**A table of antimony-doped crystals that contain tellurium and their distance to the site's neighbours and change in volume per atom**

This table covers 15 antimony-doped crystals that contain tellurium. Its columns show the distance to the site's neighbours and change in volume per atom. Each value is the result of a calculation with r2SCAN, done in the unnamed code.

| crystal | crystal structure | defect | mean distance to neighbours (Å) | change in volume (%) |
|---|---|---|---|---|
| In2CdTe4 | I-4 | Sb-doped, cell of 35 atoms | 3.0142 | 1.208 |
| CdPb3Te4 | R-3m | Sb-doped, cell of 32 atoms | 3.1155 | 0.640 |
| Cd3Hg3Te4Se2 | Cm | Sb-doped, cell of 24 atoms | 2.7530 | 1.159 |
| Pb7Te2S5 | C2/m | Sb-doped, cell of 28 atoms | 2.9665 | 0.992 |
| Pb4TeSe3 | Cmmm | Sb-doped, cell of 32 atoms | 3.1228 | -0.761 |
| Zn3CdHg4Te8 | R3m | Sb-doped, cell of 48 atoms | 2.9596 | 0.250 |
| MgZnCdTe3 | P3m1 | Sb-doped, cell of 36 atoms | 2.7592 | -0.271 |
| HgTe | P3_221 | Sb-doped, +2.25% biaxial strain in the (0001) plane, cell of 24 atoms | 2.7101 | -1.163 |
| MgCd2Hg2Te5 | I-4m2 | Sb-doped, cell of 30 atoms | 2.7386 | -0.279 |
| SrGa2Te2Se2 | Cccm | Sb-doped, cell of 28 atoms | 2.6246 | 1.012 |
| Cu2HgSiTe4 | I-42m | Sb-doped, cell of 40 atoms | 2.8596 | 2.161 |
| CdPb4Te5 | I4/m | Sb-doped, cell of 40 atoms | 3.0953 | -0.417 |
| Ga2TeS2 | I4_1md | Sb-doped, cell of 40 atoms | 2.6260 | -0.061 |
| Ga2CuAgTe2Se2 | C2 | Sb-doped, cell of 40 atoms | 2.5996 | -0.093 |
| MgHg3Te4 | I-42m | Sb-doped, cell of 32 atoms | 2.7488 | -0.295 |

The change in volume per atom ranges from -1.163 % for Sb-doped HgTe up to 2.161 % for Sb-doped Cu2HgSiTe4. The distance to the site's neighbours and the change in volume per atom vary here without a clear connection. By distance to the site's neighbours, Sb-doped Cd3Hg3Te4Se2 and Sb-doped MgHg3Te4 are almost twins, at 2.7530 Å and 2.7488 Å. By change in volume per atom they are not. It is 1.159 % for Sb-doped Cd3Hg3Te4Se2 and -0.295 % for Sb-doped MgHg3Te4.